## Lattice parameter b and estimated Vickers hardness for a set of crystals of space group Pm that contain arsenic

Here are 14 crystals of space group Pm that contain arsenic with their lattice parameter b and estimated Vickers hardness, all calculated with PET-OMat-S+D3(BJ) in UPET.

```
crystal          b (Å)  estimated Vickers hardness (GPa)
Ga2B2Sb2AsP     3.7386                                 6
Ga4SbAsP2       4.0116                                 6
Al4SbAsP2       4.0068                                 5
Al3InSbAsP2     4.0875                                 5
AlGaInAs3       4.1127                                 5
AlGaSbAs        4.1850                                 5
Al2In2SbAsP2    4.1614                                 5
AlGaInSbAs2     4.2309                                 4
Al2GaInSb2As2   4.2473                                 4
In8As5P3        4.2630                                 4
AlIn3SbAsP2     4.2146                                 4
AlInSbAs        4.3201                                 4
Ga2In2Sb2AsP    4.2836                                 4
Al2Ga2In2Sb5As  4.3864                                 4
```

The lattice parameter b and the estimated Vickers hardness mostly run against each other. A larger lattice parameter b usually comes with a lower estimated Vickers hardness. Ga4SbAsP2 and Al4SbAsP2 go against this: Ga4SbAsP2 has the larger lattice parameter b (4.0116 Å against 4.0068 Å), yet its estimated Vickers hardness is higher, 6 GPa against 5 GPa. The mean lattice parameter b is 4.2308 Å among the crystals that contain indium (there are 10) and 3.9855 Å among the others. Of all the crystals here, Al2Ga2In2Sb5As comes out with the largest lattice parameter b (4.3864 Å), while Ga2B2Sb2AsP has the smallest (3.7386 Å).